Computed density, minimum optical phonon frequency and volume per atom of crystals that contain germanium

For 9 crystals that contain germanium, the density, minimum optical phonon frequency and volume per atom were calculated with MACE-MPA-0 in MACE 0.3.16 and collected in the table below.

```
crystal       structure  density (g/cm³)  min. optical phonon at Γ (cm⁻¹)  volume per atom (Å³)
Ir2Si2Ge         I4/mmm            10.71                          -120.99                  15.9
CoAuGe2          Pmn2_1            10.41                            41.45                  16.0
PtSiGe     half-Heusler             9.57                            70.99                  17.1
HfGeSn2O8          Pmmm             7.13                            70.99                  12.0
Ni3Si4Ge             R3             5.81                            10.20                  12.9
ZnGeO2           Cmc2_1             5.53                          -135.35                  12.8
Ba3GeSe4          Pm-3m             4.86                          -163.17                  34.2
TiGeO3             Amm2             4.47                          -204.37                  12.5
SiGe                 Pm             3.85                            78.03                  21.7
```

At the two ends of the range of minimum optical phonon frequency stood SiGe with 78.03 cm⁻¹ and TiGeO3 with -204.37 cm⁻¹. The table showed no evident trend linking the volume per atom to the minimum optical phonon frequency. A close match in volume per atom (12.9 Å³ for Ni3Si4Ge, 12.8 Å³ for ZnGeO2) did not carry over to the minimum optical phonon frequency, which was 10.20 cm⁻¹ and -135.35 cm⁻¹ respectively. A negative frequency in the phonon table stood for an imaginary one, which meant that the structure was not stable in this form.